### The mean nearest-neighbour distance and density of crystals that contain antimony

We calculated the mean nearest-neighbour distance and density for 8 crystals that contain antimony with r2SCAN in the unnamed plane-wave code. The results are given in the table. Only the mean atomic mass was independent of the calculations, being fixed by the formula of each crystal.

| crystal | structure | mean nearest-neighbour distance (Å) | mean atomic mass (u) | density (g/cm³) |
|---|---|---|---|---|
| La2AgAuSb4 | P-4m2 | 3.034 | 133.71 | 8.338 |
| LaAgSb2 | P4/nmm | 3.040 | 122.58 | 7.577 |
| SnSb | Pmma | 3.082 | 120.23 | 7.025 |
| GaIn2Sb3 | Imm2 | 2.719 | 110.77 | 5.577 |
| Si3Sb4 | P6_3/m | 2.622 | 81.61 | 4.189 |
| Ba2TaSbO6 | P4/mmm | 2.229 | 67.34 | 7.399 |
| AlGaSbP | R3m | 2.450 | 62.36 | 4.189 |
| Al6Sb3As2P | Cm | 2.482 | 59.00 | 3.822 |

Of all entries, SnSb had the largest mean nearest-neighbour distance (3.082 Å) and Ba2TaSbO6 the smallest mean nearest-neighbour distance (2.229 Å). When the crystals were compared by mean atomic mass and by mean nearest-neighbour distance, a higher mean atomic mass was mostly matched by a larger mean nearest-neighbour distance. One exception was La2AgAuSb4. Its mean atomic mass of 133.71 u was higher than the 120.23 u of SnSb, but its mean nearest-neighbour distance of 3.034 Å was smaller than the 3.082 Å of SnSb.